Calculations with the unnamed plane-wave code at the r2SCAN level supply the effective electron mass and mean nearest-neighbour distance of the 10 crystals that contain zinc assembled in the table.

```
crystal              electron mass (mₑ)  mean nearest-neighbour distance (Å)
MgZnCd2Te4 (Amm2)                  0.12                                2.735
Mg2Zn2SiSnO8 (Imm2)                0.31                                1.870
MgZnCd6Hg2Se10 (P1)                0.08                                2.591
ZnCuAgSiS4 (I-4)                   0.23                                2.240
CaZnO2 (P-6m2)                     0.24                                2.167
Mg4Zn3O7 (C2/m)                    0.31                                2.099
MgZnBi4O12 (Pm)                    0.34                                2.077
ZnCuAgGeS4 (I-4)                   0.16                                2.304
ZnS (P6_3mc)                       0.20                                2.333
Zn4CdTe4Se (Imm2)                  0.11                                2.592
```

- The mean nearest-neighbour distance spans the range from 1.870 Å for Mg2Zn2SiSnO8 to 2.735 Å for MgZnCd2Te4.
- The data suggest that the effective electron mass is generally smaller in crystals whose mean nearest-neighbour distance is larger.
- One pair that goes against it is MgZnCd2Te4 and MgZnCd6Hg2Se10. Although MgZnCd2Te4 has the larger mean nearest-neighbour distance, 2.735 Å compared with 2.591 Å, its effective electron mass of 0.12 mₑ is larger than the 0.08 mₑ of MgZnCd6Hg2Se10.